The following table presents the volume per atom and density of 10 crystals that contain oxygen, as calculated with vdW-DF-cx using VASP 6.6.1. The mean atomic mass follows from the formula of each compound and is included for reference, not as a calculated result.

| crystal | volume per atom (Å³) | mean atomic mass (u) | density (g/cm³) |
|---|---|---|---|
| RhO2 (fluorite) | 9.6 | 45.0 | 7.8 |
| NiO (rock salt) | 8.8 | 37.3 | 7.1 |
| CoO (WC type) | 9.0 | 37.5 | 6.9 |
| SnO2 (rutile) | 12.3 | 50.2 | 6.8 |
| FeO (rock salt) | 9.7 | 35.9 | 6.2 |
| TiO (WC type) | 9.5 | 31.9 | 5.6 |
| Ca3PbO (Pm-3m) | 22.2 | 68.7 | 5.1 |
| KNbO3 (cubic perovskite) | 12.7 | 36.0 | 4.7 |
| TiO2 (P4_2/mnm) | 10.4 | 26.6 | 4.2 |
| TiO (P4/mmm) | 15.9 | 31.9 | 3.3 |

- Crystals with a larger volume per atom generally have a lower density, although the relation is not strict.
- RhO2 and CoO do not follow the tendency. The volume per atom is 9.6 Å³ for RhO2 and 9.0 Å³ for CoO, so larger for RhO2, while the density of RhO2 (7.8 g/cm³) is higher than that of CoO (6.9 g/cm³).
- RhO2 occupies more volume per atom than CoO and is nevertheless denser. The explanation lies in the mean atomic mass, which is 45.0 u for RhO2 and 37.5 u for CoO, since density is the ratio of mean atomic mass to volume per atom.
- The volume per atom ranges from 8.8 Å³ for NiO to 22.2 Å³ for Ca3PbO.
- For RhO2 the volume per atom is 9.6 Å³ and for TiO (WC type) it is 9.5 Å³, almost the same value, while the density amounts to 7.8 g/cm³ for the former and 5.6 g/cm³ for the latter.